The formation energy and effective electron mass of 9 crystals that contain gallium were calculated with r2SCAN+D3(BJ) in VASP, and the results are collected in the following table.

\begin{tabular}{lrrr}
\hline
crystal & structure & formation energy (eV/atom) & electron mass (mₑ) \\
\hline
Ga3In5Se8 & P3m1 & -0.6432 & 0.13 \\
Ga4TeSe3 & Cm & -0.5966 & 0.17 \\
Ga8Se7S & Pm & -0.6941 & 0.21 \\
Ga4TeSe3 & P-3m1 & -0.5895 & 0.15 \\
GaAlSb2 & Cm & -0.1981 & 0.11 \\
Ga3In5S8 & P3m1 & -0.7419 & 0.22 \\
GaIn3Te2SeS & Cm & -0.5421 & 0.13 \\
GaSe & R3m & -0.6800 & 0.14 \\
Ga7InSe8 & Cm & -0.6671 & 0.14 \\
\hline
\end{tabular}

The formation energy is highest for GaAlSb2, at -0.1981 eV/atom, and lowest for Ga3In5S8, at -0.7419 eV/atom. As a rule, though not without exceptions, a larger effective electron mass goes together with a lower formation energy in this table. One exception is Ga4TeSe3 (Cm) compared with GaSe. Its effective electron mass of 0.17 mₑ exceeds the 0.14 mₑ of GaSe, while its formation energy of -0.5966 eV/atom is higher than the -0.6800 eV/atom of GaSe.